The table below has 6 crystals of space group Pm that contain selenium in it. The columns are band gap and density. None of it is measured. It all comes from PBEsol runs in VASP.

```
crystal      band gap (eV)  density (g/cm³)
TaNb3Se6              0.00            7.963
Hg2Pb2Te3Se           0.16            8.038
HgSnTeSe              0.00            8.065
Zn3HgTe2Se2           0.17            6.348
Ga4TeSeS2             1.16            4.468
MgHg3Se4              0.00            6.909
```

Now compare the density with the band gap. A higher density mostly comes with a smaller band gap. But look at Hg2Pb2Te3Se and MgHg3Se4. Hg2Pb2Te3Se has the higher density, 8.038 g/cm³ against 6.909 g/cm³. Yet its band gap is larger: 0.16 eV against 0.00 eV.